## Results for crystals that contain oxygen: elastic constant C11, formation energy and volume per atom

The table lists the elastic constant C11, formation energy and volume per atom of 8 crystals that contain oxygen, calculated with PBEsol in VASP. The mean atomic mass is simply worked out from the formula, not obtained from the calculations.

```
crystal     structure  C11 (GPa)  formation energy (eV/atom)  volume per atom (Å³)  mean atomic mass (u)
ZnWO4           F-43m      75.33                      -1.924                  25.9                 52.20
PbO         rock salt     181.64                      -1.047                  17.1                111.60
SnO2           P3_221      12.81                      -1.381                  16.4                 50.24
Ba2CaWO6        Fm-3m     250.66                      -2.894                  14.8                 59.46
TeO2         P4_32_12      60.13                      -1.119                  14.4                 53.20
Ba2FeWO6        Fm-3m     229.95                      -2.493                  13.0                 61.03
Al3GaAg4O8       R-3m     287.57                      -1.874                  11.2                 44.38
IrO2           rutile     332.48                      -0.892                  10.6                 74.74
```

On the whole, the elastic constant C11 and the volume per atom move in opposite directions: where the elastic constant C11 is higher, the volume per atom is mostly smaller. Not every pair follows the tendency. ZnWO4 has the higher elastic constant C11 (75.33 GPa, compared with 12.81 GPa for SnO2), yet its volume per atom is larger (25.9 Å³, compared with 16.4 Å³). The elastic constant C11 ranges from 12.81 GPa for SnO2 to 332.48 GPa for IrO2.